## Maximum zone-centre phonon frequency without LO shift, density and minimum optical phonon frequency of crystals that contain titanium

The following table contains calculated maximum zone-centre phonon frequency without LO shift, density and minimum optical phonon frequency for 15 crystals that contain titanium. The calculations used PET-OMAD-S as implemented in UPET 0.3.1. The mean atomic mass is not a result of the calculations. It follows from the chemical formula.

| crystal | structure | max. phonon at Γ, no LO shift (cm⁻¹) | density (g/cm³) | min. optical phonon at Γ (cm⁻¹) | mean atomic mass (u) |
|---|---|---|---|---|---|
| TiH2 | fluorite | 1328.30 | 4.0 | 1183.05 | 17 |
| Zr2HfTiO8 | Immm | 772.35 | 6.2 | 55.57 | 45 |
| Ti3MoSi2C6 | C2 | 736.46 | 4.2 | 177.24 | 31 |
| Ti3Mo5CN7 | Cm | 714.63 | 7.8 | -109.13 | 46 |
| Ti5NbN6 | C2/m | 618.41 | 6.1 | 101.54 | 35 |
| TiNb5N6 | Cmmm | 613.43 | 8.0 | -252.46 | 50 |
| TiMoN2 | P-3m1 | 587.40 | 7.4 | 202.65 | 43 |
| TiVSi4 | F222 | 458.04 | 4.5 | 184.54 | 35 |
| ZrTi7Si8 | Amm2 | 403.59 | 4.6 | -47.02 | 41 |
| TiAl4Cu | I4/mmm | 401.96 | 3.3 | 55.08 | 37 |
| ZrTiSi2 | Pmmn | 397.77 | 5.0 | -77.65 | 49 |
| Ti3Hg | Pm-3n | 294.17 | 8.5 | 93.58 | 86 |
| TiTa2NbGe4 | I-4m2 | 270.96 | 9.5 | -103.51 | 99 |
| TiTaCuRu | F-43m | 215.38 | 11.1 | 90.58 | 98 |
| TiAu4 | I4/m | 199.76 | 16.9 | 70.76 | 167 |

TiH2 has the highest maximum zone-centre phonon frequency without LO shift in the table, 1328.30 cm⁻¹. The lowest value, 199.76 cm⁻¹, belongs to TiAu4. Crystals with a higher mean atomic mass generally have a lower maximum zone-centre phonon frequency without LO shift. Zr2HfTiO8 and TiVSi4 are one exception. Zr2HfTiO8 has the higher mean atomic mass of the two, 45 u compared with 35 u, while its maximum zone-centre phonon frequency without LO shift, 772.35 cm⁻¹, is higher than that of TiVSi4, 458.04 cm⁻¹. Another exception concerns Ti3Mo5CN7 and TiAl4Cu. The mean atomic mass of Ti3Mo5CN7, 46 u, is higher than that of TiAl4Cu, 37 u, yet the maximum zone-centre phonon frequency without LO shift of Ti3Mo5CN7, 714.63 cm⁻¹, is higher than that of TiAl4Cu, 401.96 cm⁻¹. The phonon frequencies in the table include negative values, which stand for imaginary frequencies. The structure is accordingly not stable in this form.